For 11 crystals that contain yttrium I calculated the densities with PBE, running the calculations in the unnamed code. The table lists the results. The mean atomic mass is not a result of the calculations. It follows directly from each formula.

\begin{tabular}{lrrr}
\hline
crystal & structure & density (g/cm³) & mean atomic mass (u) \\
\hline
CaYS6 & Pm-3m & 3.1 & 40 \\
YGaS3 & cubic perovskite & 4.1 & 51 \\
NaY & rock salt & 2.8 & 56 \\
YP & zinc blende & 3.2 & 60 \\
YTi & P6/mmm & 3.9 & 68 \\
Y2GeS & I4/mmm & 3.3 & 71 \\
LuYN2 & P4/mmm & 8.6 & 73 \\
Y3Cr & Cu3Au type & 4.8 & 80 \\
Y2Ga & Pn-3m & 3.5 & 83 \\
YZr2 & P4\_2/nmc & 5.2 & 90 \\
YRuW3 & cubic perovskite & 11.4 & 148 \\
\hline
\end{tabular}

Most crystals with a higher density also come out with a higher mean atomic mass. Against this tendency, the mean atomic mass of YGaS3 (51 u) is lower than that of Y2GeS (71 u), although YGaS3 has a higher density (4.1 g/cm³ against 3.3 g/cm³). Y2GeS has heavier atoms than YGaS3 and is still the less dense of the two. This follows from the volumes per atom, 35.7 Å³ for Y2GeS and 20.6 Å³ for YGaS3: density is mean atomic mass over volume per atom, and the volume difference outweighs the mass difference.